Using MACE with MACE-MPA-0, the Poisson's ratio and density were calculated for 15 crystals of space group C2/m that contain silicon, and the table below presents them side by side.

| crystal | Poisson's ratio | density (g/cm³) |
|---|---|---|
| MoSiGe | 0.1897 | 7.51 |
| W3Si4Ge2 | 0.2232 | 10.60 |
| HfSi2Ge4SnO16 | 0.2535 | 6.25 |
| TiNbSi4 | 0.2611 | 4.79 |
| Si5Ge | 0.2614 | 2.81 |
| ZrHfCo4Si4 | 0.2727 | 7.58 |
| HfSiSn2O8 | 0.2756 | 6.99 |
| Mg4SiSnO8 | 0.2797 | 4.01 |
| Ga2In2SiO8 | 0.3170 | 5.38 |
| In2SiGeO7 | 0.3245 | 5.16 |
| CoNi4Si10 | 0.3550 | 4.78 |
| Pd3PtSi8 | 0.3560 | 6.33 |
| Pt6SiGe3 | 0.3649 | 14.63 |
| Pd4SiGe | 0.3752 | 9.61 |
| Co3Ir2Si10 | 0.3867 | 6.65 |

The density does not appear to follow the Poisson's ratio in any clear way for these crystals. The two ends of the table in density are Pt6SiGe3, with 14.63 g/cm³, and Si5Ge, with 2.81 g/cm³, the former having the highest density and the latter the lowest density.